### Crystals of space group P-6m2 that contain sulfur: minimum direct gap and mean nearest-neighbour distance

The table lists the minimum direct gap and mean nearest-neighbour distance of 7 crystals of space group P-6m2 that contain sulfur, calculated with PBEsol in GPAW. No calculation enters the mean atomic mass, which follows from the formula.

| crystal | mean atomic mass (u) | minimum direct gap (eV) | mean nearest-neighbour distance (Å) |
|---|---|---|---|
| La2Se2S | 94 | 1.454 | 2.886 |
| Ca2TeS | 60 | 2.580 | 2.937 |
| Y2GaInS6 | 55 | 0.378 | 2.514 |
| Sc2GaInS6 | 47 | 0.165 | 2.487 |
| Al2GaInS6 | 43 | 0.266 | 2.441 |
| Li2CuAgS2 | 42 | 0.171 | 2.517 |
| Na3LiS4 | 26 | 1.050 | 2.477 |

As a rule, a higher mean atomic mass goes with a larger mean nearest-neighbour distance in this table. One exception: Sc2GaInS6 has a higher mean atomic mass than Li2CuAgS2 (47 u against 42 u), while its mean nearest-neighbour distance is smaller (2.487 Å against 2.517 Å). The mean nearest-neighbour distance ranges from 2.441 Å for Al2GaInS6 to 2.937 Å for Ca2TeS.